# Calculated shear modulus and maximum zone-centre phonon frequency without LO shift for crystals of two elements

The table below lists the shear modulus and maximum zone-centre phonon frequency without LO shift of 9 crystals of two elements, all of which I calculated with EAM in LAMMPS.

```
crystal              shear modulus (GPa)  max. phonon at Γ, no LO shift (cm⁻¹)
Au4Pd (C2/m)                       31.80                                143.67
Co3Cu5 (P2/m)                      58.62                                297.58
TaFe2 (cubic Laves)                93.23                                446.49
TiMo3 (Cmmm)                       94.24                                292.49
Cu7Au (Fm-3m)                      26.66                                247.51
Ni3Pd (P-3m1)                      55.31                                302.18
Zr2Ti3 (R-3m)                      23.09                                239.05
AlNi (CsCl type)                   67.58                                322.55
TiCu (P3m1)                        32.52                                282.03
```

Where one crystal has a higher shear modulus than another, its maximum zone-centre phonon frequency without LO shift is usually higher too. Compare TiMo3 and Ni3Pd. Although the shear modulus of TiMo3 (94.24 GPa) is higher than that of Ni3Pd (55.31 GPa), the maximum zone-centre phonon frequency without LO shift of TiMo3 (292.49 cm⁻¹) is lower than that of Ni3Pd (302.18 cm⁻¹).